For 10 silicon-doped crystals, the maximum atomic spin moment, substitution energy and change in volume per atom given here were calculated with PBEsol, using the unnamed plane-wave code.

```
crystal      crystal structure                      defect  max. spin moment of an atom (μB)  substitution energy (eV)  change in volume (%)
TaGaCd2P4                 Pmm2  Si-doped, cell of 32 atoms                              0.10                     1.925                  -1.0
Sc2AlGaO6                   R3  Si-doped, cell of 40 atoms                              0.07                     0.161                  -1.0
V3As2Se3                 P-62m  Si-doped, cell of 24 atoms                              0.91                     0.536                  -0.9
GaCo                 CsCl type  Si-doped, cell of 32 atoms                              0.18                    -0.476                  -0.5
Mn3Al10               P6_3/mmc  Si-doped, cell of 26 atoms                              1.01                     0.252                  -0.4
CdSe                  wurtzite  Si-doped, cell of 36 atoms                              0.51                     3.814                  -0.1
AlAuAsBr                    Cc  Si-doped, cell of 32 atoms                              0.19                     1.881                   0.1
TaNbAl2N4O2                 P1  Si-doped, cell of 30 atoms                              0.19                     5.149                   3.6
YScInN3                   I4mm  Si-doped, cell of 30 atoms                              0.24                     4.060                   6.2
BaO2                    I4/mmm  Si-doped, cell of 24 atoms                              0.18                     4.159                   7.1
```

Of the crystals listed, 3 contain gallium. Their change in volume per atom averages -0.8 %, while the remaining crystals average 2.2 %. The substitution energy and the change in volume per atom tend to increase together: where the substitution energy is higher, the change in volume per atom is mostly larger too. Si-doped TaGaCd2P4 and Si-doped Mn3Al10 illustrate that the relation is not strict: Si-doped TaGaCd2P4 has the higher substitution energy of the two (1.925 eV against 0.252 eV), yet the smaller change in volume per atom (-1.0 % against -0.4 %).

The defects are neutral, and their energies refer to atoms exchanged with the pure elements.